# Computed mean nearest-neighbour distance, surface energy and band gap of films that contain silver

Using CP2K and LDA, we determined the mean nearest-neighbour distance, surface energy and band gap of 10 films that contain silver. The table summarizes these results.

```
crystal         crystal structure    film  mean nearest-neighbour distance (Å)  surface energy (J/m²)  band gap (eV)
Ag3Sn(100)                   Pmmn   9.6 Å                               2.8835                    0.9           0.00
InAgSe2(110)                I-42d   8.6 Å                               2.5423                    0.4           1.01
AlAgSe2(110)                I-42d   4.2 Å                               2.3835                    0.4           2.55
CdAg(110)               CsCl type  14.1 Å                               2.8559                    1.0           0.00
AgBr(11-20)              wurtzite  13.1 Å                               2.5973                    0.1           1.36
Ag2O(111)                   Pn-3m  10.9 Å                               2.0265                    0.7           0.38
TiAg(110)                  P4/nmm   8.1 Å                               2.7464                    2.0           0.00
GaAgSe2(110)                I-42d   4.2 Å                               2.3854                    0.4           2.15
CuAg2Sn(100)               Pmn2_1   9.2 Å                               2.7455                    0.9           0.00
Cu2AgSn(11-20)              P-6m2   4.1 Å                               2.4664                    1.1           0.00
```

Averaged over the 3 crystals that contain selenium, the band gap was 1.90 eV. The remaining crystals averaged 0.25 eV. A larger band gap was, as a rule, accompanied by a lower surface energy. One deviation concerned AlAgSe2(110) and AgBr(11-20). Although AlAgSe2(110) had the larger band gap, with 2.55 eV against 1.36 eV, its surface energy (0.4 J/m²) was higher than that of AgBr(11-20) (0.1 J/m²).